## Computed minimum direct gaps, crystals that contain boron

Calculations with SCAN in GPAW 26.7.0 gave the minimum direct gaps shown below for 17 crystals that contain boron. Structures: relaxed in advance with PBEsol, not with the method used for these values. Mean atomic mass is derived from the formula, not from the calculations. Whether all listed crystals can be made is not established by these calculations. Some are known only on paper.

```json
[
  {"crystal": "GaIn2BN4", "structure": "P3m1", "minimum direct gap (eV)": 0.7, "mean atomic mass (u)": 45.8},
  {"crystal": "TaZn2BAs4", "structure": "I-4", "minimum direct gap (eV)": 0.4, "mean atomic mass (u)": 77.8},
  {"crystal": "BN", "structure": "wurtzite", "minimum direct gap (eV)": 9.0, "mean atomic mass (u)": 12.4},
  {"crystal": "BPO4", "structure": "I-4", "minimum direct gap (eV)": 8.3, "mean atomic mass (u)": 17.6},
  {"crystal": "Al2BSbP2", "structure": "P3m1", "minimum direct gap (eV)": 1.7, "mean atomic mass (u)": 41.4},
  {"crystal": "Al2GaBN4", "structure": "P3m1", "minimum direct gap (eV)": 4.0, "mean atomic mass (u)": 23.8},
  {"crystal": "AlBPN", "structure": "R3m", "minimum direct gap (eV)": 2.1, "mean atomic mass (u)": 20.7},
  {"crystal": "Li3BN2", "structure": "I4_1/amd", "minimum direct gap (eV)": 3.8, "mean atomic mass (u)": 9.9},
  {"crystal": "GaBP2", "structure": "P3m1", "minimum direct gap (eV)": 1.4, "mean atomic mass (u)": 35.6},
  {"crystal": "GaInBP3", "structure": "P3m1", "minimum direct gap (eV)": 0.5, "mean atomic mass (u)": 48.0},
  {"crystal": "InB3P4", "structure": "I-42m", "minimum direct gap (eV)": 0.8, "mean atomic mass (u)": 33.9},
  {"crystal": "AlGaB2N4", "structure": "P-42m", "minimum direct gap (eV)": 3.9, "mean atomic mass (u)": 21.8},
  {"crystal": "Ga3InB2N6", "structure": "P3m1", "minimum direct gap (eV)": 1.2, "mean atomic mass (u)": 35.8},
  {"crystal": "BSb", "structure": "zinc blende", "minimum direct gap (eV)": 2.7, "mean atomic mass (u)": 66.3},
  {"crystal": "Al2BAs3", "structure": "P3m1", "minimum direct gap (eV)": 0.7, "mean atomic mass (u)": 48.3},
  {"crystal": "AlBN2", "structure": "R3m", "minimum direct gap (eV)": 4.5, "mean atomic mass (u)": 16.5},
  {"crystal": "BN", "structure": "zinc blende", "minimum direct gap (eV)": 9.5, "mean atomic mass (u)": 12.4}
]
```

Most crystals with a higher mean atomic mass show a smaller minimum direct gap. BSb departs from the tendency relative to InB3P4: a higher mean atomic mass (66.3 u against 33.9 u) with a larger minimum direct gap (2.7 eV against 0.8 eV). BN (zinc blende) has the largest minimum direct gap in the table, 9.5 eV, and TaZn2BAs4 the smallest, 0.4 eV.